Density of states near the Fermi level and density, calculated for crystals that contain aluminium

This table holds calculated density of states near the Fermi level and density for 19 crystals that contain aluminium. The method was PW91, and the program was GPAW. Mean atomic masses come from the formulas, not from the calculations. With PW91, volumes usually come out slightly too large and densities slightly too low.

| crystal | structure | mean atomic mass (u) | DOS within 0.2 eV of the Fermi level (states/eV per atom) | density (g/cm³) |
|---|---|---|---|---|
| AlCo | CsCl type | 42.96 | 0.447 | 6.13 |
| NbAlRu2 | Heusler | 80.51 | 0.075 | 9.04 |
| Al2Pd | antifluorite | 53.46 | 0.391 | 5.07 |
| AlCu | NiAs type | 45.26 | 0.404 | 4.83 |
| AlNiPt | I4mm | 93.58 | 0.447 | 11.67 |
| YAl2 | cubic Laves | 47.62 | 0.589 | 3.89 |
| Al2Cu | antifluorite | 39.17 | 0.284 | 4.02 |
| Al3Rh | Cu3Au type | 45.96 | 0.337 | 5.22 |
| AlNiAg | I4mm | 64.52 | 0.396 | 7.54 |
| LiAl2Co | Heusler | 29.96 | 0.557 | 3.93 |
| AlIn | R-3m | 70.90 | 0.453 | 5.29 |
| Mn2AlW | Heusler | 80.17 | 0.786 | 10.38 |
| AlCd | R-3m | 69.70 | 0.377 | 5.76 |
| Zr4AlInC2 | P-6m2 | 66.34 | 0.320 | 6.17 |
| AlNi | CsCl type | 42.84 | 0.422 | 5.87 |
| Al2Ga | CdI2 type | 41.23 | 0.390 | 3.96 |
| AlPt | CsCl type | 111.03 | 0.332 | 12.45 |
| LuAl3 | Cu3Au type | 63.98 | 0.340 | 5.77 |
| TiAl2Co | Heusler | 40.19 | 1.009 | 4.79 |

The density of states near the Fermi level is highest for TiAl2Co and lowest for NbAlRu2. Across these crystals, density of states near the Fermi level and density appear unrelated. The density of states near the Fermi level averages 0.671 states/eV per atom among the 3 crystals that contain cobalt and 0.396 states/eV per atom among the rest.